Table of minimum direct gap and ionisation energy for films with (010) faces

The table below lists the minimum direct gap and ionisation energy of 9 films with (010) faces, calculated with PBE+D3(BJ) in CP2K 2026.2. All calculations used structures that had previously been relaxed with PBEsol.

```
crystal          crystal structure    film  minimum direct gap (eV)  ionisation energy (eV)
Sr3As4(010)                   Fdd2  13.3 Å                     0.73                   3.361
Si2GeN4(010)                P2_1/m   4.4 Å                     0.73                   6.044
AlGaInP3(010)                 Imm2   5.9 Å                     0.78                   5.330
InTe(010)                     C2/m   4.5 Å                     0.98                   5.090
ZnCd3HgTe5(010)                 Cm   6.8 Å                     1.42                   5.077
AlGaB2N4(010)                   Cm   7.1 Å                     2.13                   5.301
AlInP2(010)                     Cm   4.0 Å                     2.22                   5.832
GaAlN2(010)                 Pmc2_1   5.4 Å                     2.57                   5.795
Ca2SnO4(010)                  Pbam   9.7 Å                     2.77                   5.263
```

- The crystals Si2GeN4(010) and Sr3As4(010) mark the two ends of the range in ionisation energy, with 6.044 eV and 3.361 eV, respectively.
- No clear relation between minimum direct gap and ionisation energy can be seen in this table.
- Taken as a group, the 3 crystals that contain nitrogen have a mean ionisation energy of 5.713 eV, against 4.992 eV for the rest of the table.